For 8 sheets that contain silver, the energy above the bulk and band gap were calculated with PBE+D3(BJ), using GPAW. The values are given in the table below.

```
crystal,form,energy above the bulk (J/m²),band gap (eV)
AgSiF6,2 layers,0.368,0.000
AgF2,single layer,0.534,0.000
VAgP2Se6,2 layers,0.340,0.255
AgBiAsCl,single layer,0.805,0.377
AgBiP2Se6,3 layers,0.368,1.275
AgSbP2Se6,single layer,0.324,1.314
GaAgBr4,single layer,0.229,1.406
AlAgCl4,3 layers,0.219,2.956
```

In this set, the energy above the bulk is highest for AgBiAsCl and lowest for AlAgCl4, with values of 0.805 J/m² and 0.219 J/m². A larger band gap tends to go with a lower energy above the bulk in this table. An exception is found in AgBiAsCl and AgSiF6: AgBiAsCl has the larger band gap of the two (0.377 eV against 0.000 eV), yet its energy above the bulk is higher than that of AgSiF6 (0.805 J/m² against 0.368 J/m²).